The defect formation energy and density of states near the Fermi level of point defects in crystals that contain strontium

For 10 point defects in crystals that contain strontium we have calculated the defect formation energy and density of states near the Fermi level with PBEsol, using VASP, and the results are collected in the following table.

| crystal | crystal structure | defect | defect formation energy (eV) | DOS within 0.4 eV of the Fermi level (states/eV per atom) |
|---|---|---|---|---|
| Sr3Fe2CuO6 | P4/mmm | O vacancy (next to 2 Fe), cell of 47 atoms | 4.5 | 0.45 |
| SrAg2Ge2 | I4/mmm | Ag-on-Sr antisite, cell of 25 atoms | 3.6 | 0.35 |
| SrAl2Si2 | P-3m1 | Sr interstitial, cell of 31 atoms | 1.7 | 0.20 |
| SrAuSi3 | I4mm | Si vacancy (5-fold site), +0.75% biaxial strain in the (001) plane, cell of 24 atoms | 1.5 | 0.30 |
| Sr2Cd5Pt5 | Amm2 | Cd vacancy (next to 2 Cd and 6 Pt), cell of 35 atoms | 1.0 | 0.41 |
| SrAu5 | P6/mmm | Au vacancy (8-fold site), cell of 35 atoms | 0.9 | 0.35 |
| SrAlSi | P-6m2 | Al-on-Si antisite, cell of 24 atoms | 0.7 | 0.39 |
| Sr3Zn4Sb4 | Immm | Zn vacancy, cell of 32 atoms | -0.5 | 0.33 |
| SrCuO2 | Cmcm | Li interstitial, cell of 33 atoms | -0.9 | 0.20 |
| KSrNbPO6 | F-43m | Sr-on-K antisite, cell of 40 atoms | -1.4 | 0.43 |

Comparing the density of states near the Fermi level with the defect formation energy, we find no clear pattern connecting the two for these crystals. The defect formation energy is highest for the O vacancy in Sr3Fe2CuO6, where it reaches 4.5 eV, and lowest for the Sr-on-K antisite in KSrNbPO6, where it comes to -1.4 eV.